We calculated the work function and density of states near the Fermi level of 11 sheets that contain sulfur. The method was optB86b-vdW, and the program was VASP. The results fill the table below. A separate method, PBE+D3(BJ), was used earlier to relax the crystal structures.

```
crystal            form  work function (eV)  DOS within 0.2 eV of the Fermi level (states/eV per atom)
TaS2       single layer                 6.1                                                       0.75
HfTaTe2S2  single layer                 4.8                                                       0.52
ReMoS4         2 layers                 4.6                                                       0.46
TaWS4          2 layers                 6.0                                                       0.45
ReMoSe2S2      2 layers                 4.7                                                       0.41
TaSnSe2S2      2 layers                 5.6                                                       0.41
NbWSn2S8   single layer                 6.1                                                       0.38
MoSnS4     single layer                 6.0                                                       0.36
TaW3S8         2 layers                 5.9                                                       0.31
ReMo3S8    single layer                 4.5                                                       0.29
TiSnSe2S2  single layer                 6.0                                                       0.22
```

Knowing the density of states near the Fermi level of a crystal in this table tells you little about its work function. Split the table in two. The 3 crystals that contain rhenium average 4.6 eV in work function, the rest 5.8 eV.